**Crystals of two elements and their formation energy and volume per atom**

The table lists the formation energy and volume per atom of 11 crystals of two elements, calculated with BLYP in VASP.

```
crystal,structure,formation energy (eV/atom),volume per atom (Å³)
ThP2,P4/nmm,-1.05,23.4
WB2,P6/mmm,0.06,9.2
LaB6,Pm-3m,-0.56,10.5
MoB2,P6/mmm,-0.16,9.1
YSe,rock salt,-1.76,25.3
LuB6,Pm-3m,-0.31,9.9
NbN,WC type,-1.00,11.5
Al4C3,R-3m,-0.40,11.9
Mg2C3,C2/m,-0.09,11.3
Al5Mo,P6_322,-0.24,16.0
YB6,Pm-3m,-0.43,10.0
```

Crystals with a higher formation energy tend to have a smaller volume per atom. The tendency does not hold for Al5Mo and LaB6. Although Al5Mo has a higher formation energy, −0.24 eV/atom compared with −0.56 eV/atom, its volume per atom of 16.0 Å³ is larger than the 10.5 Å³ of LaB6. Mg2C3 and LuB6 likewise run against the tendency. With −0.09 eV/atom, Mg2C3 has a higher formation energy than LuB6, which has −0.31 eV/atom. Nevertheless, the volume per atom of Mg2C3 is larger: 11.3 Å³ versus 9.9 Å³. A mean volume per atom of 9.7 Å³ is found for the 5 crystals that contain boron, while the other crystals average 16.6 Å³.

BLYP tends to give slightly too large volumes. This makes the calculated densities slightly too low.